Computed elastic constant C13 and Young's modulus for crystals of space group R-3

The table collects PET-OMAD-S results from UPET 0.3.1 for the elastic constant C13 and Young's modulus of 11 crystals of space group R-3.

```
crystal,C13 (GPa),Young's modulus (GPa)
CaSnB2O6,75.14,154.86
MgGeSe3,40.50,58.89
Li2NbBiO6,89.17,177.57
CdPdF6,28.06,40.78
MgGeO3,87.26,241.02
Li2WGeO6,127.25,253.04
ZrCdO3,89.37,120.99
CaTiO3,80.31,162.03
MgSnO3,83.01,195.11
MgGeS3,46.38,84.69
Li2TaAsO6,124.55,263.48
```

The highest elastic constant C13 belongs to Li2WGeO6, with 127.25 GPa. At the other end, the elastic constant C13 of CdPdF6 is lowest, with 28.06 GPa. The elastic constant C13 mostly increases along with the Young's modulus: a higher Young's modulus usually comes with a higher elastic constant C13. The tendency does not hold for MgSnO3 and ZrCdO3. With a Young's modulus of 195.11 GPa, MgSnO3 exceeds ZrCdO3 (120.99 GPa) in this respect, but its elastic constant C13 of 83.01 GPa is lower than that of ZrCdO3, which is 89.37 GPa. Averaged over the 8 crystals that contain oxygen, the elastic constant C13 is 94.51 GPa, compared with 38.31 GPa for the rest.

The results do not reveal which of these crystals can be produced. Several of them remain purely theoretical.